### Tabulated maximum atomic spin moment and density of states near the Fermi level of crystals that contain cobalt

Listed below are 19 crystals that contain cobalt together with their maximum atomic spin moment and density of states near the Fermi level, as calculated with PBEsol using SIESTA. All calculations start from structures relaxed beforehand with PBE.

```
crystal       structure  max. spin moment of an atom (μB)  DOS within 0.2 eV of the Fermi level (states/eV per atom)
MnFeCo5Pt          Pmmm                              2.97                                                      1.222
Fe4Co3Pd         P4/mmm                              2.87                                                      0.835
Fe2Co3           I4/mmm                              2.71                                                      0.738
Fe2CoNi            Pmmm                              2.60                                                      0.997
MnFe2Co2           Fmmm                              2.40                                                      1.377
CoNiPt2            Pmmm                              1.96                                                      1.179
Co2PdPt            Pmmm                              1.90                                                      1.277
Co2Pd          P6_3/mmc                              1.90                                                      1.238
CoNi2Pd             R3m                              1.81                                                      1.352
MnCoB2           Pmn2_1                              1.74                                                      0.511
CoNi2Cu3           Pmmm                              1.72                                                      0.813
Co2Cu3             R-3m                              1.62                                                      0.904
TiAlCoMo          F-43m                              1.28                                                      1.173
CoNiSi     half-Heusler                              1.17                                                      1.591
FeCoB2           Pmc2_1                              1.16                                                      0.563
AlCoNi             I4mm                              0.98                                                      1.458
BaCoCO2          P4/mmm                              0.83                                                      0.735
Al3Co              R-3m                              0.57                                                      0.508
TiCoGe            P-62m                              0.00                                                      0.871
```

The largest maximum atomic spin moment in the table belongs to MnFeCo5Pt (2.97 μB), the smallest to TiCoGe (0.00 μB). The density of states near the Fermi level and the maximum atomic spin moment show no clear relation in this table.